## Change in volume per atom and distance to the site's neighbours for point defects in crystals that contain phosphorus

The table lists change in volume per atom and distance to the site's neighbours for 10 point defects in crystals that contain phosphorus. I calculated all values with PET-MAD-S 1.6 in UPET.

```
crystal,crystal structure,defect,change in volume (%),mean distance to neighbours (Å)
Al4SbAsP2,Pmm2,"Te-doped, cell of 32 atoms",1.65,2.6801
Ga3In4AsP6,Cm,25% Pb,2.69,2.6701
Al2Ga2Sb3P,Pm,16.7% Sn,0.05,2.6257
TaNbP2,Pc,6.25% Si,0.41,2.5689
TaP,I4_1md,10% Nb,0.25,2.5381
AlGa2In3P6,P3m1,5.56% Ge,0.71,2.5359
Al3As2P,Imm2,"Ge-doped, cell of 30 atoms",0.42,2.4048
In2B2AsP3,Pm,"Ge-doped, cell of 32 atoms",-1.70,2.3390
Al3Ga2P5,Imm2,"Si-doped, cell of 30 atoms",-0.79,2.2846
InB3Sb2P2,Pm,12.5% Se,-0.16,2.0038
```

Crystals with a larger change in volume per atom mostly have a larger distance to the site's neighbours too. One exception: AlGa2In3P6 with 5.56% Ge has a larger change in volume per atom than Al2Ga2Sb3P with 16.7% Sn, 0.71 % against 0.05 %, but its distance to the site's neighbours is smaller, 2.5359 Å against 2.6257 Å. Ga3In4AsP6 with 25% Pb has the largest change in volume per atom in the table, 2.69 %. Ge-doped In2B2AsP3 has the smallest, -1.70 %.